**How crystals of three elements compare in Drude plasma energy, elastic constant C13, shear modulus and c-axis product of resistivity and mean free path**

For 11 crystals of three elements, we calculated the Drude plasma energy, elastic constant C13, shear modulus and c-axis product of resistivity and mean free path with PBEsol, using the unnamed plane-wave code, and gathered the results in the table.

| crystal | structure | Drude plasma energy (eV) | C13 (GPa) | shear modulus (GPa) | c-axis product of resistivity and mean free path (×10⁻¹⁶ Ω m²) |
|---|---|---|---|---|---|
| AlNiCu | P3m1 | 5.92 | 97.0 | 59 | 8.1 |
| InNiAu2 | P4/mmm | 5.87 | 140.8 | 34 | 9.5 |
| SrGa2Au3 | P6/mmm | 5.56 | 80.1 | 29 | 9.8 |
| HfRu2Si2 | I4/mmm | 5.09 | 148.4 | 83 | 10.2 |
| TiAlCu | I4mm | 3.80 | 111.0 | 68 | 10.7 |
| ZrNbSi | P3m1 | 4.44 | 103.7 | 34 | 19.3 |
| Al3Cu2Ru | P4/mmm | 5.51 | 110.5 | 86 | 21.9 |
| Al2RhIr | P3m1 | 5.86 | 93.0 | 64 | 22.3 |
| V2AlC | R3m | 4.05 | 106.1 | 139 | 34.3 |
| TaSiN2 | P3m1 | 3.15 | 170.3 | 134 | 36.1 |
| MoGeC2 | R3m | 3.15 | 106.8 | 83 | 51.3 |

A larger c-axis product of resistivity and mean free path mostly comes with a higher shear modulus. The trend does not hold for Al2RhIr and HfRu2Si2. With 22.3 ×10⁻¹⁶ Ω m² against 10.2 ×10⁻¹⁶ Ω m², Al2RhIr is the one whose c-axis product of resistivity and mean free path is larger, but its shear modulus is lower (64 GPa against 83 GPa). The comparison of SrGa2Au3 with AlNiCu also goes against the trend. The c-axis product of resistivity and mean free path of SrGa2Au3 is larger (9.8 ×10⁻¹⁶ Ω m² versus 8.1 ×10⁻¹⁶ Ω m²), while its shear modulus (29 GPa) is lower than that of AlNiCu (59 GPa). No crystal in the table exceeds the shear modulus of V2AlC, at 139 GPa, and none falls below that of SrGa2Au3, at 29 GPa.